## Table of mean nearest-neighbour distance and density of states near the Fermi level for a set of films with (101) faces

For this screening we calculated the mean nearest-neighbour distance and density of states near the Fermi level of 12 films with (101) faces using PBE as implemented in Quantum ESPRESSO, and the results are collected in the table.

| crystal | crystal structure | film | mean nearest-neighbour distance (Å) | DOS within 0.2 eV of the Fermi level (states/eV per atom) |
|---|---|---|---|---|
| CoNiSi4(101) | P4/mmm | 12.4 Å | 2.305 | 0.3 |
| AgAu(101) | P4/mmm | 12.0 Å | 2.907 | 0.3 |
| Al2Cu(101) | I4/mcm | 9.5 Å | 2.517 | 0.4 |
| Sn(101) | I4_1/amd | 11.3 Å | 2.981 | 0.5 |
| MoGe2(101) | I4/mmm | 15.5 Å | 2.667 | 0.5 |
| YCo2B2(101) | I4/mmm | 10.0 Å | 2.134 | 0.5 |
| SrCo2As2(101) | I4/mmm | 7.5 Å | 2.456 | 0.5 |
| WMo2N3(101) | – | 8 Å, W at the surface | 1.965 | 0.6 |
| HfNbO4(101) | P4/mmm | 8.7 Å | 2.134 | 0.8 |
| TiAl(101) | P4/mmm | 13.9 Å | 2.787 | 1.1 |
| NiMo(101) | P4/nmm | 10.9 Å | 2.511 | 1.2 |
| NiRu(101) | P4/mmm | 8.5 Å | 2.495 | 1.5 |

We see no clear connection between the mean nearest-neighbour distance and the density of states near the Fermi level across these crystals. Sn(101) stands out with the largest mean nearest-neighbour distance in the table (2.981 Å), and WMo2N3(101) has the smallest mean nearest-neighbour distance (1.965 Å). The mean nearest-neighbour distance hardly separates SrCo2As2(101) from NiRu(101) (2.456 Å against 2.495 Å), while the density of states near the Fermi level does, at 0.5 states/eV per atom and 1.5 states/eV per atom.